# Calculated density of states near the Fermi level and surface energy of films with (001) faces that contain platinum

The values below are calculated with PBEsol in Quantum ESPRESSO and cover the density of states near the Fermi level and surface energy of 7 films with (001) faces that contain platinum.

```
crystal      crystal structure    film  DOS within 0.2 eV of the Fermi level (states/eV per atom)  surface energy (J/m²)
BaPtSi(001)              P2_13   9.9 Å                                                       0.53                  1.119
SrPtSi(001)              P2_13  12.9 Å                                                       0.45                  1.303
ZnPt(001)                P2_13   7.3 Å                                                       0.37                  1.489
PtSi(001)                 Pnma   5.9 Å                                                       0.53                  1.715
Pt(001)                    fcc   9.8 Å                                                       1.77                  2.275
VNiPt(001)                C2/c  10.7 Å                                                       0.89                  2.368
PtRu2(001)                Immm  12.2 Å                                                       1.37                  3.637
```

The surface energy mostly increases along with the density of states near the Fermi level: a higher density of states near the Fermi level usually comes with a higher surface energy. The tendency does not hold for BaPtSi(001) and ZnPt(001). With a density of states near the Fermi level of 0.53 states/eV per atom, BaPtSi(001) exceeds ZnPt(001) (0.37 states/eV per atom) in this respect, but its surface energy of 1.119 J/m² is lower than that of ZnPt(001), which is 1.489 J/m². Of all crystals listed, PtRu2(001) shows the highest surface energy, at 3.637 J/m², while BaPtSi(001) shows the lowest, at 1.119 J/m².